### Computed transverse speed of sound and lattice parameter a for crystals of space group P3m1 that contain nitrogen

Calculated values of transverse speed of sound and lattice parameter a for 9 crystals of space group P3m1 that contain nitrogen are given below. All runs used MACE-MPA-0 in MACE.

| crystal | transverse speed of sound (km/s) | a (Å) |
|---|---|---|
| CrMoN2 | 4.66 | 2.79 |
| TiNbW3N5 | 3.79 | 2.85 |
| Nb3CrMoN5 | 4.15 | 2.91 |
| Ti3Nb3C2N4 | 4.54 | 3.08 |
| Hf2Nb3VN6 | 3.06 | 3.16 |
| AlGa2SbN2 | 2.34 | 3.17 |
| ScAl2GaN4 | 4.27 | 3.24 |
| MnSnPN | 1.81 | 3.44 |
| GaInAsN | 2.15 | 3.81 |

A larger lattice parameter a tended to go with a lower transverse speed of sound in this table. One case ran the other way: Ti3Nb3C2N4, with the larger lattice parameter a (3.08 Å against 2.85 Å for TiNbW3N5), had a transverse speed of sound of 4.54 km/s, higher than the 3.79 km/s of TiNbW3N5. At the top of the range for lattice parameter a stood GaInAsN with 3.81 Å, and at the bottom stood CrMoN2 with 2.79 Å. The mean lattice parameter a was 3.41 Å among the 3 crystals that contain gallium and 3.04 Å among the rest.

The calculations left open whether each of these crystals can be made. Some were only ever described on paper.